Listed below are the distance to the site's neighbours, maximum gap near the Fermi level and change in volume per atom of 14 zirconium-doped crystals. All values were calculated with PBEsol in Quantum ESPRESSO.

```
crystal    crystal structure                                                              defect  mean distance to neighbours (Å)  max. gap near the Fermi level (eV)  change in volume (%)
Sc3In2N5                C2/m                                          Zr-doped, cell of 30 atoms                            2.235                               1.014                -0.361
Y3Sc2InN6               P3m1                                          Zr-doped, cell of 36 atoms                            2.254                               0.344                 0.140
HfTiO4                  C2/m                                          Zr-doped, cell of 36 atoms                            2.066                               2.753                 0.186
Sc2GaN3                P-3m1                                          Zr-doped, cell of 24 atoms                            2.213                               0.609                 0.600
SnO2                P4_2/mnm                                          Zr-doped, cell of 24 atoms                            2.088                               1.413                 0.722
BaTiO3                   R3m  Zr-doped, +1% biaxial strain in the (0001) plane, cell of 35 atoms                            2.051                               2.385                 0.781
NaScO2              I4_1/amd                                          Zr-doped, cell of 32 atoms                            2.154                               3.462                 0.854
Sc2AlGaO6                 R3                                          Zr-doped, cell of 40 atoms                            2.124                               4.262                 1.002
TiSi2C3                 P3m1                                          Zr-doped, cell of 48 atoms                            2.104                               0.994                 1.102
LiNbO3                   R3c                                          Zr-doped, cell of 40 atoms                            2.082                               3.492                 1.223
TiSiC2                P6_3mc                                          Zr-doped, cell of 32 atoms                            2.120                               1.039                 1.588
Sr2HfTiO6               I4/m                                          Zr-doped, cell of 40 atoms                            2.058                               2.900                 2.004
V2AlAuO7                  C2                                          Zr-doped, cell of 33 atoms                            2.000                               0.931                 2.536
SrTiO3      cubic perovskite                                          Zr-doped, cell of 35 atoms                            2.047                               2.010                 2.682
```

Among these crystals, Zr-doped Y3Sc2InN6 has the largest distance to the site's neighbours, at 2.254 Å, and Zr-doped V2AlAuO7 the smallest distance to the site's neighbours, at 2.000 Å. As a tendency, a smaller change in volume per atom is found together with a larger distance to the site's neighbours. Against this tendency, Zr-doped Sc2AlGaO6 has a larger distance to the site's neighbours than Zr-doped HfTiO4 (2.124 Å and 2.066 Å) and still a larger change in volume per atom (1.002 % and 0.186 %). Averaged over the 3 crystals that contain nitrogen, the distance to the site's neighbours is 2.234 Å. The remaining crystals average 2.081 Å. With almost equal distance to the site's neighbours (2.051 Å vs. 2.058 Å), Zr-doped BaTiO3 and Zr-doped Sr2HfTiO6 still differ clearly in change in volume per atom (0.781 % vs. 2.004 %).